Calculated volume per atom, density and minimum optical phonon frequency for crystals that contain oxygen

Volume per atom, density and minimum optical phonon frequency were calculated for 10 crystals that contain oxygen with SevenNet-0 in SevenNet 0.13.0 and are collected below.

```
crystal    structure  volume per atom (Å³)  density (g/cm³)  min. optical phonon at Γ (cm⁻¹)
ZrSiO4         F-43m                  24.0             2.11                               51
MgTiO3        I4/mcm                  10.7             3.73                             −260
MgZn6O7           Cm                  12.4             5.06                               90
Ti2GaCuO6         R3                  10.6             5.11                               80
LaGdAs2O8      I-4m2                  14.7             5.39                               93
Sc2SnPbO6     P4/mmm                  13.7             6.19                             −226
YTaO4         I4_1md                  13.6             6.81                               68
VPb2SbO6        Pmm2                  13.5             8.41                              −33
TaSnPb2O6     P4/mmm                  14.0             9.62                              −97
HfRuPb2O6     P4/mmm                  13.6             9.63                             −125
```

No clear relation between density and volume per atom in this table. Density depends only on the mean atomic mass and the volume per atom: mass in u divided by volume in Å³, then multiplied by 1.6605 to convert to g/cm³. ZrSiO4 has the largest volume per atom in the table, 24.0 Å³. Ti2GaCuO6 has the smallest, 10.6 Å³. In the table below, a negative phonon frequency stands for an imaginary one. Where such a value appears, the structure is not stable as given.